A look at films that contain silicon through their surface energy and mean nearest-neighbour distance

What follows is a table of 14 films that contain silicon. For each, the surface energy and mean nearest-neighbour distance come from calculations with rigid-ion Morse, carried out in LAMMPS 22 Jul 2025.

```
crystal         crystal structure    film  surface energy (J/m²)  mean nearest-neighbour distance (Å)
MgSiO3(001)                  C2/m  22.2 Å                  1.586                               1.6825
TiSiO4(100)                  Cmmm   9.4 Å                  2.024                               1.7857
Li2SiO3(110)               Cmc2_1   9.3 Å                  0.988                               1.6976
SiGeO4(100)               P-42_1m   8.6 Å                  1.864                               1.6959
ZnSiO3(11-20)                 R3m   7.8 Å                  0.385                               1.7255
Al4SiO8(001)                 C2/m   7.4 Å                  2.360                               1.7387
SiO2(0001)                 P3_221   7.4 Å                  2.563                               1.5371
Si3GeO8(001)                 Immm   9.1 Å                  1.938                               1.7437
CaLi2SiO4(100)              I-42m  10.0 Å                  1.235                               1.7842
Sc2Si2O7(110)                C2/m   5.0 Å                  1.196                               1.6835
Mg2SiO4(010)                 Pbam   4.4 Å                  1.844                               1.8298
Li4SiGeO6(010)                 Cm   9.5 Å                  0.766                               1.7357
Sc2TiSiO7(010)                 Cm   8.7 Å                  1.520                               1.7522
ZrSiO4(110)              I4_1/amd   9.3 Å                  2.271                               1.6918
```

There is no evident pattern connecting the mean nearest-neighbour distance with the surface energy among these crystals. No crystal here exceeds Mg2SiO4(010) in mean nearest-neighbour distance, which reaches 1.8298 Å, and none falls below SiO2(0001), at 1.5371 Å.